Calculations with LDA (VWN) in FLEUR MaX-R8.1 gave the band gaps listed here for 8 crystals of space group P3m1. Before these calculations, all structures had been relaxed with r2SCAN+D3(BJ). Unlike the other columns, the mean atomic mass follows directly from each formula.

<table>
<tr><th>crystal</th><th>band gap (eV)</th><th>mean atomic mass (u)</th></tr>
<tr><td>Nb4Se3S5</td><td>0.00</td><td>64.07</td></tr>
<tr><td>SbTeI</td><td>0.80</td><td>125.42</td></tr>
<tr><td>W2MoSnS8</td><td>0.00</td><td>69.90</td></tr>
<tr><td>PTeI</td><td>0.76</td><td>95.16</td></tr>
<tr><td>TaMoTe2Se2</td><td>0.00</td><td>115.01</td></tr>
<tr><td>BiTeI</td><td>1.11</td><td>154.49</td></tr>
<tr><td>TaMoSeS3</td><td>0.00</td><td>75.34</td></tr>
<tr><td>AsTeI</td><td>0.95</td><td>109.81</td></tr>
</table>

Going down the group, the band gap does not move in one direction: PTeI 0.76 eV, AsTeI 0.95 eV, SbTeI 0.80 eV, BiTeI 1.11 eV. Where the band gap is larger, the mean atomic mass is mostly higher too. PTeI and TaMoTe2Se2 go against this tendency. The band gap of PTeI is larger (0.76 eV against 0.00 eV), yet its mean atomic mass is lower: 95.16 u against 115.01 u.

Whether each of these crystals can be made is not shown by such calculations. Some exist only on paper.